Calculated band gaps of 16 crystals of space group P-43m are given below. Method: LDA. Program: FLEUR. Structures: relaxed with PBE prior to these calculations. The mean atomic mass is not a calculated result. It follows from the formula.

| crystal | band gap (eV) | mean atomic mass (u) |
|---|---|---|
| Ti4Co3Ni5Sn4 | 0.000 | 71.04 |
| AlIn3Sb4 | 0.000 | 107.31 |
| In4SbAs3 | 0.000 | 100.73 |
| Si5C3 | 0.000 | 22.06 |
| CdHg3Te4 | 0.000 | 153.07 |
| Sn5C3 | 0.000 | 78.70 |
| In4AsP3 | 0.000 | 78.39 |
| Cu3AgCl4 | 0.268 | 55.04 |
| CuAg3Cl4 | 0.311 | 66.12 |
| Zn4S3O | 0.862 | 46.71 |
| Ga4AsP3 | 0.958 | 55.84 |
| Al4AsP3 | 1.184 | 34.47 |
| MgZn3O4 | 1.213 | 35.56 |
| SnC7 | 1.401 | 25.35 |
| NbCu3S4 | 1.609 | 51.47 |
| SiC7 | 2.604 | 14.02 |

Down one group, with the other element fixed, the band gap decreases step by step: Al4AsP3 1.184 eV, Ga4AsP3 0.958 eV, In4AsP3 0.000 eV. The table shows a tendency toward a lower mean atomic mass in crystals with a larger band gap.

Against the tendency: band gap 0.958 eV for Ga4AsP3 and 0.000 eV for Si5C3, mean atomic mass 55.84 u and 22.06 u. The mean atomic mass of Ga4AsP3 is thus higher despite its larger band gap. The 3 crystals that contain indium have a mean band gap of 0.000 eV, the others one of 0.801 eV.